## Films with (001) faces and their electron affinity, ionisation energy and band gap

This table presents the electron affinity, ionisation energy and band gap of 18 films with (001) faces. The values were computed with PBEsol using VASP.

| crystal | crystal structure | film | electron affinity (eV) | ionisation energy (eV) | band gap (eV) |
|---|---|---|---|---|---|
| Ba5P4(001) | Pnma | 8.4 Å | 1.330 | 2.19 | 0.86 |
| RuSe2(001) | Pa-3 | 8.9 Å | 4.377 | 4.97 | 0.59 |
| GeTe(001) | rock salt | 8.5 Å | 4.091 | 4.45 | 0.36 |
| Mg2ZnO3(001) | Immm | 4.5 Å | 3.489 | 3.89 | 0.40 |
| BaSrSnO4(001) | – | 13 Å, Sr at the surface | 1.967 | 4.58 | 2.61 |
| Ta2ZnO6(001) | P4_2/mnm | 4.6 Å | 7.550 | 8.14 | 0.59 |
| KHgSe(001) | C2/m | 14.5 Å | 2.475 | 3.29 | 0.81 |
| Si(001) | diamond | 14.9 Å, H-capped | 4.018 | 4.87 | 0.85 |
| Si3Sn(001) | Cmcm | 8.0 Å, H-capped | 3.575 | 4.66 | 1.09 |
| SnSO(001) | P2_13 | 11.5 Å | 5.245 | 6.25 | 1.01 |
| ZnO(001) | rock salt | 19.2 Å | 4.383 | 5.16 | 0.77 |
| CsKH2(001) | – | 11 Å, Cs at the surface | 0.645 | 2.01 | 1.37 |
| Mg4ZnO5(001) | Immm | 14.9 Å | 2.781 | 4.65 | 1.86 |
| La2O3(001) | P-3m1 | 6.0 Å | 1.706 | 5.64 | 3.93 |
| ZnF2(001) | rutile | 6.3 Å | 4.306 | 8.05 | 3.74 |
| AgReO4(001) | I4_1/a | 8.5 Å | 5.361 | 7.09 | 1.73 |
| PdPtAs4(001) | P2_1/c | 6.0 Å | 4.753 | 5.01 | 0.26 |
| RbHfAgTe3(001) | P2_1/m | 10.0 Å | 4.281 | 5.03 | 0.75 |

A higher ionisation energy is usually accompanied by a larger electron affinity in this table. Not every crystal fits. La2O3(001) has a higher ionisation energy than GeTe(001) (5.64 eV against 4.45 eV), but a smaller electron affinity (1.706 eV against 4.091 eV). Among the crystals in the table, Ta2ZnO6(001) has the largest electron affinity, at 7.550 eV, while CsKH2(001) has the smallest, at 0.645 eV. Ta2ZnO6(001) and ZnF2(001) have nearly the same ionisation energy, 8.14 eV and 8.05 eV, yet their electron affinities differ clearly, at 7.550 eV and 4.306 eV.